This table holds calculated values of the effective hole mass, density and formation energy for 11 crystals of space group Fm-3m. All calculations used LDA and were run in VASP.

| crystal | hole mass (mₑ) | density (g/cm³) | formation energy (eV/atom) |
|---|---|---|---|
| BaCaZr2O6 | 1.194 | 5.4 | -3.60 |
| BaCaHf2O6 | 1.182 | 7.7 | -3.71 |
| Ba2ZrTiO6 | 1.112 | 6.4 | -3.62 |
| CaLi6Cl8 | 1.057 | 2.3 | -2.12 |
| CsTlF3 | 0.897 | 6.5 | -2.41 |
| CsTlCl3 | 0.484 | 4.7 | -1.48 |
| TaAlGe2O6 | 0.409 | 6.8 | -2.31 |
| Ba2TaBiO6 | 0.350 | 8.2 | -2.90 |
| Ba2NbBiO6 | 0.343 | 7.2 | -2.83 |
| BaCaLi2H6 | 0.280 | 3.1 | -0.65 |
| Mg6SiTe2C | 0.243 | 3.6 | -0.28 |

In most cases, the crystal with the larger effective hole mass has the lower formation energy. Compare CaLi6Cl8 and Ba2TaBiO6: CaLi6Cl8 has a larger effective hole mass, 1.057 mₑ against 0.350 mₑ, and still its formation energy of -2.12 eV/atom is higher than the -2.90 eV/atom of Ba2TaBiO6. CsTlCl3 and Ba2NbBiO6 are another exception. CsTlCl3 has the larger effective hole mass (0.484 mₑ against 0.343 mₑ), yet its formation energy is higher than that of Ba2NbBiO6 (-1.48 eV/atom against -2.83 eV/atom).

With LDA, volumes usually end up slightly below measured values, and densities correspondingly slightly too high.